**Calculated density and band gap for crystals that contain lithium**

This table covers 15 crystals that contain lithium. For each crystal it gives density and band gap. The values come from PBE calculations run in Quantum ESPRESSO.

```
crystal,density (g/cm³),band gap (eV)
NaLiMg2Pd2H6 (P-3m1),3.483,0.0
Li4CoCuO4 (P2/m),3.729,0.0
LiBe2Ge2 (P4/nmm),3.860,0.0
Li3InB (Pm-3m),2.979,0.0
Li6Si2B (P-62m),1.513,0.0
LiRuF6 (R-3),3.249,1.2
LiAgGeS3 (P2_1),3.591,1.5
SrLi2Nb2O7 (I4/mmm),4.574,1.6
KLiAu2S2 (Amm2),5.301,1.9
Li2TaPO6 (P4/m),5.498,1.9
LiLaTi2O6 (I-42m),4.869,2.1
LiLaHf3PbO9 (P3m1),7.951,3.6
CsLiF2 (P4/mmm),3.351,3.9
Li4TiO4 (Cmcm),2.533,4.6
NaLi3Cl4 (Pm-3m),2.041,5.7
```

No clear tendency links the band gap to the density in these data. Consider the 6 crystals that contain oxygen. Their density averages 4.859 g/cm³. The remaining crystals average 3.263 g/cm³.